### Shear modulus and minimum optical phonon frequency in a set of crystals of space group Pm

What follows is a table of 13 crystals of space group Pm with their shear modulus and minimum optical phonon frequency. None of the values is measured. All were calculated at the PBE level using VASP.

\begin{tabular}{lrr}
\hline
crystal & shear modulus (GPa) & min. optical phonon at Γ (cm⁻¹) \\
\hline
Si7SnC8 & 163.2 & 121.2 \\
GaAl3N4 & 116.7 & 172.3 \\
Al4PN3 & 83.2 & 156.3 \\
Si3Ge2SnN8 & 80.4 & 90.6 \\
Pt3IrSi4 & 79.2 & 31.6 \\
Al3GaP2N2 & 66.6 & 115.6 \\
Al3InP2N2 & 57.0 & 81.8 \\
Al2Ga3InP6 & 45.7 & 63.3 \\
Mg2ZnCdO4 & 36.7 & 78.1 \\
MgZn2CdO4 & 34.2 & 36.3 \\
BeCd2HgS4 & 22.0 & 29.8 \\
Mg2ZnCdS4 & 20.9 & 54.4 \\
Zn2Hg2SeS3 & 19.1 & 10.4 \\
\hline
\end{tabular}

As a rule, though not a strict one, the crystals with a higher shear modulus are also those with a higher minimum optical phonon frequency. One exception is Pt3IrSi4 compared with Mg2ZnCdO4. Although the shear modulus of Pt3IrSi4 is higher, at 79.2 GPa against 36.7 GPa, its minimum optical phonon frequency of 31.6 cm⁻¹ is lower than the 78.1 cm⁻¹ of Mg2ZnCdO4. No crystal in the table exceeds Si7SnC8 in shear modulus, which reaches 163.2 GPa there, and none falls below Zn2Hg2SeS3, at 19.1 GPa.